The table below gives the calculated elastic constant C44 and shear modulus of 13 crystals of space group I4/mmm, obtained with PET-OMAD-S in UPET.

| crystal | C44 (GPa) | shear modulus (GPa) |
|---|---|---|
| Y2Sc2InN5 | 122.1 | 122 |
| Ta2AgRu | 101.5 | 43 |
| ZrNi2Si2 | 90.0 | 67 |
| Hf2Au | 82.3 | 42 |
| Hf3Pt4 | 73.4 | 65 |
| BePd2 | 69.3 | 71 |
| SrAg2Ge2 | 40.7 | 33 |
| SrRu2P2 | 40.6 | 57 |
| Zn3Te2Se | 24.8 | 28 |
| Cd2SnS3 | 23.4 | 30 |
| K5Ca2Bi3 | 10.7 | 10 |
| K3BrCl2 | 5.6 | 9 |
| Ca2ZnP2 | 3.9 | 16 |

The shear modulus ranges from 9 GPa for K3BrCl2 to 122 GPa for Y2Sc2InN5. Crystals with a higher shear modulus tend to have a higher elastic constant C44 as well. One exception is BePd2, whose shear modulus of 71 GPa is higher than the 43 GPa of Ta2AgRu, whilst its elastic constant C44, 69.3 GPa, is lower than 101.5 GPa.